We run MACE 0.3.16 with MACE-MPA-0 on 11 zinc-doped crystals and report their calculated substitution energy and distance to the site's neighbours in the table.

| crystal | crystal structure | defect | substitution energy (eV) | mean distance to neighbours (Å) |
|---|---|---|---|---|
| Mg2SiSnN4 | I-4 | Zn-doped, cell of 32 atoms | 1.51 | 2.08 |
| Al3CoNi2 | P-3m1 | Zn-doped, cell of 36 atoms | 1.28 | 2.59 |
| AlGaO3 | – | Zn-doped, sheet, cell of 35 atoms | 0.86 | 1.96 |
| Sc2GaN3 | I4/mmm | Zn-doped, cell of 30 atoms | 0.41 | 2.34 |
| Al2CuS4 | – | Zn-doped, sheet, cell of 28 atoms | 0.40 | 2.33 |
| P | – | Zn-doped, sheet, cell of 32 atoms | 0.17 | 2.36 |
| Nb | bcc | Zn-doped, cell of 32 atoms | 0.11 | 2.87 |
| MnFeNi6 | Fm-3m | Zn-doped, cell of 32 atoms | 0.04 | 2.52 |
| Ga2InSbAs2 | Imm2 | Zn-doped, −1% biaxial strain in the (001) plane, cell of 30 atoms | 0.02 | 2.52 |
| Pd2SiGe | Pmc2_1 | Zn-doped, cell of 32 atoms | 0.01 | 2.69 |
| Ni3Pt2 | C2/m | Zn-doped, cell of 30 atoms | -0.75 | 2.66 |

Crystals with a higher substitution energy mostly have a smaller distance to the site's neighbours. Zn-doped Al3CoNi2 and Zn-doped Al2CuS4 run against this tendency: Zn-doped Al3CoNi2 has the higher substitution energy of the two (1.28 eV against 0.40 eV), yet its distance to the site's neighbours, 2.59 Å, is larger than that of Zn-doped Al2CuS4, 2.33 Å. For the 3 crystals that contain aluminium, the mean substitution energy is 0.85 eV, while the remaining crystals average 0.19 eV. The substitution energy reaches its maximum for Zn-doped Mg2SiSnN4 (1.51 eV) and its minimum for Zn-doped Ni3Pt2 (-0.75 eV). All defects here carry no charge. Their energies assume that atoms are exchanged with the pure elements.